### Computed ionisation energy and electron affinity for a set of films with (110) faces

What follows is a table of ionisation energy and electron affinity for 8 films with (110) faces, computed with VASP 6.6.1 at the LDA level. The crystal structures used here had already been relaxed with PBEsol before these calculations were run.

```
crystal       crystal structure              film  ionisation energy (eV)  electron affinity (eV)
GeSnO4(110)              I4_1md             6.9 Å                   8.356                   6.560
SiS2(110)                 I-42d             7.8 Å                   6.863                   4.619
LiGaS2(110)              Pna2_1            10.1 Å                   5.416                   3.655
SnC(110)            zinc blende   3.6 Å, H-capped                   5.163                   2.275
SiGe(110)           zinc blende  13.7 Å, H-capped                   4.554                   3.732
NbCoPb(110)        half-Heusler            10.6 Å                   4.533                   4.516
SrSe(110)             rock salt            11.0 Å                   4.235                   2.719
Rb4HCl3(110)             P4/mmm            16.1 Å                   4.120                   1.348
```

As a rule, though not without exceptions, the crystals whose electron affinity is larger are also those whose ionisation energy is higher. One departure from this trend is NbCoPb(110): its electron affinity of 4.516 eV is larger than that of LiGaS2(110) (3.655 eV), yet its ionisation energy, 4.533 eV, is lower than the 5.416 eV of LiGaS2(110). Of all entries, GeSnO4(110) has the highest ionisation energy, at 8.356 eV, while Rb4HCl3(110) has the lowest ionisation energy, at 4.120 eV.